The table lists 13 crystals that contain mercury with their heat capacity at 300 K, Young's modulus, bulk modulus and linear thermal expansion coefficient at 300 K, calculated with PBEsol in VASP 6.6.1.

```
crystal	structure	isobaric heat capacity at 300 K (J/(K·mol of atoms))	Young's modulus (GPa)	bulk modulus (GPa)	linear thermal expansion at 300 K (×10⁻⁶/K)
Cd3HgS4	P-43m	23.25	46	61.7	3.5
CdHg2S3	I-4m2	23.39	45	60.6	3.0
HgS	P6_3mc	23.51	43	60.0	2.6
AlInHgSe4	I-4	23.62	42	32.2	8.0
MgHgSe2	P3m1	23.69	38	48.9	2.1
MgHgSe2	R3m	23.69	39	48.9	3.3
Zn2HgTeSe2	P3m1	24.10	55	54.1	6.1
Cd3HgSe4	P-43m	24.14	41	52.2	3.5
Cd3HgTe4	P-4m2	24.46	38	41.8	5.6
Hg4Te3Se	P-43m	24.51	37	44.0	4.8
In2HgTe4	I-4	24.51	36	26.4	9.7
Ag2HgI4	P-42m	24.88	16	15.8	17.7
Y2CdHg	P4/mmm	25.66	74	69.1	13.3
```

Comparing any two crystals, the one with the higher Young's modulus usually has the higher bulk modulus too. AlInHgSe4 and MgHgSe2 (P3m1) go against this tendency: AlInHgSe4 has the higher Young's modulus (42 GPa against 38 GPa), yet its bulk modulus, 32.2 GPa, is lower than that of MgHgSe2 (P3m1), 48.9 GPa. The highest bulk modulus belongs to Y2CdHg, at 69.1 GPa. The lowest belongs to Ag2HgI4, at 15.8 GPa.